Calculated Young's modulus, Poisson's ratio and volume per atom of crystals of four elements

Calculations with r2SCAN, carried out in the unnamed code, provide the Young's modulus, Poisson's ratio and volume per atom of the 7 crystals of four elements listed below.

| crystal | structure | Young's modulus (GPa) | Poisson's ratio | volume per atom (Å³) |
|---|---|---|---|---|
| Ti2TaNbC4 | P4/mmm | 534.4 | 0.1998 | 10.70 |
| Ba3ZrSn2O9 | P4/mmm | 251.3 | 0.2381 | 14.36 |
| Ta3Mo3C5N | P2 | 513.3 | 0.2467 | 10.80 |
| NaH3SeO5 | Cc | 32.4 | 0.3029 | 11.52 |
| FeCoNi4Pt3 | Cm | 244.5 | 0.3167 | 12.50 |
| YCd4PO4 | P4/mmm | 106.1 | 0.3218 | 16.43 |
| WMoPb2O8 | I-4 | 71.2 | 0.3436 | 15.01 |

Of the crystals in the table, YCd4PO4 has the largest volume per atom, at 16.43 Å³, and Ti2TaNbC4 has the smallest, at 10.70 Å³. In general, crystals with a larger volume per atom also have a higher Poisson's ratio, although the relation is not strict. The tendency is not followed by Ba3ZrSn2O9 and NaH3SeO5. Here Ba3ZrSn2O9 has the larger volume per atom, 14.36 Å³ compared with 11.52 Å³, while its Poisson's ratio of 0.2381 is lower than the value of 0.3029 for NaH3SeO5. For the 4 crystals in the table that contain oxygen, the mean volume per atom amounts to 14.33 Å³. The remaining crystals average 11.33 Å³.